# Table of mean nearest-neighbour distance, ionisation energy, electron affinity and surface energy: films that contain selenium

The table below lists the mean nearest-neighbour distance, ionisation energy, electron affinity and surface energy of 11 films that contain selenium, as calculated with PBE in VASP.

```
crystal           crystal structure    film  mean nearest-neighbour distance (Å)  ionisation energy (eV)  electron affinity (eV)  surface energy (J/m²)
Mg4CdSe5(11-20)                 R3m   8.5 Å                                 2.55                   6.059                   3.793                    0.4
MgHg2SeS2(11-20)               P3m1   4.3 Å                                 2.42                   5.927                   3.781                    0.1
Cd3SeS2(11-20)                 P3m1   8.5 Å                                 2.53                   5.910                   4.361                    0.3
Hg2TeSe(11-20)                 P3m1   9.1 Å                                 2.70                   5.304                   4.575                    0.1
Zn5TeSe2S2(100)               I-4m2   6.1 Å                                 2.40                   5.196                   3.737                    0.3
BaAg2SnSe4(001)                I222   8.6 Å                                 2.66                   5.143                   4.164                    0.2
MgPbTeSe(11-20)                 R3m   8.5 Å                                 2.71                   5.077                   3.485                    0.2
Sb4Te5Se(010)                    Cm   4.2 Å                                 2.74                   5.002                   3.517                    0.1
Pb5Te4Se(100)                  C2/m  13.2 Å                                 3.04                   4.800                   3.897                    0.3
Sc2GeTe3Se(010)                Imm2   8.8 Å                                 2.72                   4.637                   4.081                    0.3
Pb2SeS(110)                  P4/mmm  12.0 Å                                 2.81                   4.471                   3.330                    0.2
```

Of all the crystals listed, Mg4CdSe5(11-20) has the highest ionisation energy (6.059 eV) and Pb2SeS(110) the lowest (4.471 eV). There is a tendency for mean nearest-neighbour distance and ionisation energy to run in opposite directions: a larger mean nearest-neighbour distance generally comes with a lower ionisation energy. An exception is Mg4CdSe5(11-20): its mean nearest-neighbour distance is larger than that of Zn5TeSe2S2(100) (2.55 Å against 2.40 Å), yet its ionisation energy is higher (6.059 eV against 5.196 eV). If we separate the 3 crystals that contain magnesium from the rest, we find a mean ionisation energy of 5.688 eV for them and of 5.058 eV for the others.